For 7 crystals of space group I2_12_12_1, we calculated the lattice parameter a and effective electron mass with HSE06, using the unnamed plane-wave code, and collect the results in the following table.

| crystal | a (Å) | electron mass (mₑ) |
|---|---|---|
| Zn2HgS3 | 3.938 | 0.135 |
| MgSiSbAs | 6.073 | 0.190 |
| LiInSeS | 5.786 | 0.271 |
| Al3AgAsPTe2 | 5.788 | 0.383 |
| SbNO | 5.353 | 0.457 |
| AsNO | 4.813 | 0.487 |
| PNO | 4.491 | 0.782 |

In this table, the lattice parameter a and the effective electron mass show no clear relation to each other. Among the crystals in the table, MgSiSbAs has the largest lattice parameter a (6.073 Å) and Zn2HgS3 has the smallest lattice parameter a (3.938 Å). Consider PNO 4.491 Å, AsNO 4.813 Å, SbNO 5.353 Å. Here one element is exchanged for the one below it in the same group, and each exchange raises the lattice parameter a.